# Shear modulus and mean nearest-neighbour distance for a set of crystals that contain sulfur

The table lists the shear modulus and mean nearest-neighbour distance of 9 crystals that contain sulfur, calculated with MACE-MPA-0 in MACE 0.3.16. The mean atomic mass in the table is fixed by the formula of each crystal, so no calculation is needed for it.

| crystal | structure | shear modulus (GPa) | mean atomic mass (u) | mean nearest-neighbour distance (Å) |
|---|---|---|---|---|
| Mg5CdSe4S2 | Cm | 16.8 | 51.2 | 2.525 |
| Mn2ZnCdS4 | Pm | 14.9 | 52.0 | 2.413 |
| GeSnS4 | P222_1 | 11.7 | 53.3 | 2.305 |
| LiTaGaS4 | Imma | 20.5 | 55.1 | 2.432 |
| Zr2HfMoS8 | C2/m | 19.6 | 59.4 | 2.505 |
| Mg2Cd2TeS3 | P3m1 | 14.4 | 62.2 | 2.547 |
| In6Te2C3S | Cm | 16.2 | 84.4 | 2.334 |
| CsErSe3S | Aem2 | 17.6 | 94.9 | 2.666 |
| Cd2Hg2SeS3 | R3m | 14.3 | 100.1 | 2.596 |

Sorting the crystals by shear modulus leaves the mean nearest-neighbour distance without any clear order, so the two appear unrelated in this set. With 20.5 GPa, the shear modulus of LiTaGaS4 is the highest in the table. The shear modulus of GeSnS4, 11.7 GPa, is the lowest.

The calculations say nothing about whether all of these crystals can be made. Some of them have so far only been described on paper.